**Elastic constant C12, lattice parameter a and Poisson's ratio of crystals of space group Pm-3m that contain carbon**

This table holds calculated values for 8 crystals of space group Pm-3m that contain carbon. It gives their elastic constant C12, lattice parameter a and Poisson's ratio. PBEsol in VASP was used.

```
crystal	C12 (GPa)	a (Å)	Poisson's ratio
Sc3TlC	42	4.50	0.175
Nb3VC4	117	4.38	0.217
Zr4C3N	106	4.64	0.201
GaW3C	139	4.12	0.320
La3AlC	35	5.13	0.257
Y3AlC	35	4.84	0.187
Sc3AlC	42	4.47	0.176
HfV3C4	127	4.26	0.219
```

The largest value of the lattice parameter a is 5.13 Å, for La3AlC. The smallest is 4.12 Å, for GaW3C. The lattice parameter a and the elastic constant C12 tend to move in opposite directions. A larger lattice parameter a mostly goes with a lower elastic constant C12. The tendency does not hold for Zr4C3N and Sc3AlC. The lattice parameter a of Zr4C3N is larger (4.64 Å, against 4.47 Å for Sc3AlC). Its elastic constant C12 is higher (106 GPa, against 42 GPa).